**Formation energy and volume per atom of crystals that contain silicon**

The formation energy and volume per atom in this table were calculated for 8 crystals that contain silicon with MACE-MPA-0. The calculations were run in MACE. The column for mean atomic mass needs no calculation, since it follows from the chemical formula.

| crystal | formation energy (eV/atom) | volume per atom (Å³) | mean atomic mass (u) |
|---|---|---|---|
| CdSiN2 (R-3m) | 0.4127 | 16.087 | 42.1 |
| Co8SiGe3 (Pmm2) | −0.1742 | 11.451 | 59.8 |
| HfSi2 (I4/mmm) | −0.3224 | 16.079 | 78.2 |
| BaSi2 (P4_132) | −0.3477 | 25.346 | 64.5 |
| ZrNb3Si4 (Pmm2) | −0.3939 | 16.292 | 60.3 |
| Hf2Si3Ge (C2) | −0.4492 | 16.524 | 85.6 |
| TiSi2N4 (I-42d) | −1.0699 | 10.798 | 22.9 |
| HfSiSn2O8 (Pmmm) | −2.3849 | 11.553 | 47.7 |

The volume per atom is largest for BaSi2 and smallest for TiSi2N4, with values of 25.346 Å³ and 10.798 Å³. In general, the mean atomic mass tends to be higher where the volume per atom is larger, though not in every case. CdSiN2 goes against this trend. Its volume per atom is larger than that of Co8SiGe3, 16.087 Å³ against 11.451 Å³. Yet its mean atomic mass is lower, 42.1 u against 59.8 u. The tendency is broken again by ZrNb3Si4 and HfSi2. With 16.292 Å³, the volume per atom of ZrNb3Si4 is larger than the 16.079 Å³ of HfSi2, whereas its mean atomic mass is lower, at 60.3 u compared with 78.2 u. A similar volume per atom does not mean a similar mean atomic mass here: ZrNb3Si4 and Hf2Si3Ge have volumes per atom of 16.292 Å³ and 16.524 Å³, but mean atomic masses of 60.3 u and 85.6 u.